### Computed volume per atom, minimum optical phonon frequency and formation energy for crystals that contain sulfur

Here I report calculated volume per atom, minimum optical phonon frequency and formation energy for 14 crystals that contain sulfur. All values come from MACE-MPA-0 calculations carried out in MACE.

| crystal | structure | volume per atom (Å³) | min. optical phonon at Γ (cm⁻¹) | formation energy (eV/atom) |
|---|---|---|---|---|
| Sr2ZrSnS2O4 | I4/m | 17.12 | −134.86 | −2.259 |
| Cs2Y2S3O | Pm | 27.30 | 37.08 | −2.016 |
| La2Se2S | P-6m2 | 34.85 | −65.02 | −1.844 |
| KMg2InS4 | I-42m | 25.91 | 83.25 | −1.098 |
| ZnBeCdS3 | P3m1 | 20.09 | 49.11 | −0.737 |
| CaSiGe2S5 | Cm | 22.00 | −319.69 | −0.606 |
| Cd5TeSeS3 | Imm2 | 28.92 | 30.50 | −0.595 |
| CdCu2SiSeS3 | Cm | 20.51 | 53.11 | −0.482 |
| Sn4Pb2Se5S | Cm | 28.09 | 20.48 | −0.473 |
| SnS | Pnma | 26.14 | 28.26 | −0.459 |
| MnFeCoS4 | Imma | 15.05 | 92.35 | −0.457 |
| CaTe4S | Cmcm | 37.18 | −35.92 | −0.386 |
| AlAuS2 | P-3m1 | 17.55 | −85.67 | −0.358 |
| Fe3Bi3S8 | R-3m | 22.06 | 32.00 | −0.222 |

No consistent trend links the minimum optical phonon frequency to the volume per atom among these crystals. MnFeCoS4 shows the highest minimum optical phonon frequency in the table, 92.35 cm⁻¹, while CaSiGe2S5 shows the lowest, −319.69 cm⁻¹. Negative entries in the table denote imaginary phonon frequencies, and where I find one, the structure is not stable in this form. These calculations do not show whether all of these crystals can be made, and some of them exist only on paper.